This entry covers 14 crystals that contain vanadium. Their volume per atom, formation energy and density were calculated with PET-OMat-S, using UPET. The column of mean atomic mass comes from the formula, not from the calculations.

| crystal | structure | volume per atom (Å³) | formation energy (eV/atom) | mean atomic mass (u) | density (g/cm³) |
|---|---|---|---|---|---|
| V2GeSn | P3m1 | 19.41 | 0.332 | 73.3 | 6.271 |
| VMoH | Cm | 10.59 | -0.097 | 49.3 | 7.733 |
| VNiSi4 | R-3m | 14.15 | -0.223 | 37.0 | 4.341 |
| VNiPt | C2/c | 13.11 | -0.428 | 101.6 | 12.865 |
| Ti3VSi8 | Cm | 14.05 | -0.490 | 34.9 | 4.128 |
| Nb4VRuN6 | P3m1 | 10.56 | -0.689 | 50.6 | 7.965 |
| Ta2VMoP4 | Pm | 15.19 | -0.734 | 79.1 | 8.645 |
| NbVN2 | P3m1 | 12.18 | -0.810 | 43.0 | 5.856 |
| Nb3V2N5 | C2/m | 10.23 | -0.952 | 45.1 | 7.315 |
| LiVS2 | R-3m | 14.82 | -1.066 | 30.5 | 3.417 |
| HfVN2 | P-3m1 | 10.66 | -1.151 | 64.4 | 10.030 |
| TaV5N6 | P-6m2 | 9.04 | -1.189 | 43.3 | 7.955 |
| Ti2Nb2VN5 | I4mm | 10.14 | -1.272 | 40.3 | 6.592 |
| ZrTi4V2N7 | R3m | 9.72 | -1.541 | 34.5 | 5.888 |

Crystals with a higher density mostly have a higher mean atomic mass as well. The tendency has exceptions. TaV5N6 has a higher density than V2GeSn, at 7.955 g/cm³ against 6.271 g/cm³. Yet its mean atomic mass is lower, at 43.3 u against 73.3 u. V2GeSn is less dense than TaV5N6 although its atoms are heavier. The reason is volume. Each atom of V2GeSn occupies 19.41 Å³, each atom of TaV5N6 9.04 Å³. Since density is mass over volume per atom, the extra room outweighs the extra mass. The density ranges from 3.417 g/cm³ for LiVS2 to 12.865 g/cm³ for VNiPt. These results do not settle whether each crystal can be made. Some are purely theoretical.